### Computed minimum direct gap and mean nearest-neighbour distance of crystals that contain magnesium

We calculated minimum direct gap and mean nearest-neighbour distance for 6 crystals that contain magnesium. The method was GAM and the program was VASP 6.6.1. The results are collected in the table below.

```
crystal         minimum direct gap (eV)  mean nearest-neighbour distance (Å)
MgO2 (Pa-3)                         4.3                                 1.69
MgSiN2 (I-42d)                      4.0                                 1.84
SrMg2O3 (Immm)                      3.3                                 2.15
MgHF (P4/nmm)                       1.6                                 2.13
MgPbP2 (I-42d)                      0.7                                 2.58
Mg3AsN (Pm-3m)                      0.4                                 2.31
```

- For most crystals here, the mean nearest-neighbour distance and the minimum direct gap change in opposite directions. A larger mean nearest-neighbour distance usually comes with a smaller minimum direct gap.
- The tendency does not hold everywhere. Take SrMg2O3 and MgHF. The mean nearest-neighbour distance of SrMg2O3 is 2.15 Å and that of MgHF is 2.13 Å, so SrMg2O3 has the larger mean nearest-neighbour distance. Even so, the minimum direct gap of SrMg2O3 is larger than that of MgHF, 3.3 eV compared with 1.6 eV.
- Of all the crystals here, MgPbP2 has the largest mean nearest-neighbour distance, with 2.58 Å. The smallest mean nearest-neighbour distance is found for MgO2, with 1.69 Å.
- A useful pair is SrMg2O3 and MgHF. Their mean nearest-neighbour distance is almost equal (2.15 Å and 2.13 Å), but the minimum direct gap is 3.3 eV for SrMg2O3 and 1.6 eV for MgHF.